Using VASP 6.6.1 at the PBE level, we computed the mean nearest-neighbour distance and formation energy of 11 crystals of space group Pm-3m. The table collects these results. Mind that the mean atomic mass was not calculated in the same sense as the other columns: it is fixed by the chemical formula.

```
crystal   mean atomic mass (u)  mean nearest-neighbour distance (Å)  formation energy (eV/atom)
ZnIr3N                  131.21                                2.208                      0.5041
SnPb3S4                 108.57                                2.987                     -0.4954
La3AlC                   91.14                                2.817                     -0.2187
Cd4Se3S                  89.83                                2.843                     -0.4699
CaSn3Se4                 89.01                                3.018                     -0.8448
ZrTa3C4                  85.26                                2.264                     -0.7217
Ba4SeO3                  84.54                                2.977                     -2.1586
Y3InC                    78.71                                2.665                     -0.5834
ZnRu3N                   76.52                                2.168                      0.1395
CsK3Cl4                  49.00                                3.308                     -1.9528
CaLi2Si                  20.51                                2.725                     -0.0763
```

In most cases, the crystal with the higher formation energy has the smaller mean nearest-neighbour distance. Compare La3AlC with ZrTa3C4. Although La3AlC has the higher formation energy of the two (-0.2187 eV/atom against -0.7217 eV/atom), its mean nearest-neighbour distance of 2.817 Å is larger than the 2.264 Å of ZrTa3C4. No crystal in the table exceeds CsK3Cl4 in mean nearest-neighbour distance (3.308 Å), and none falls below ZnRu3N (2.168 Å).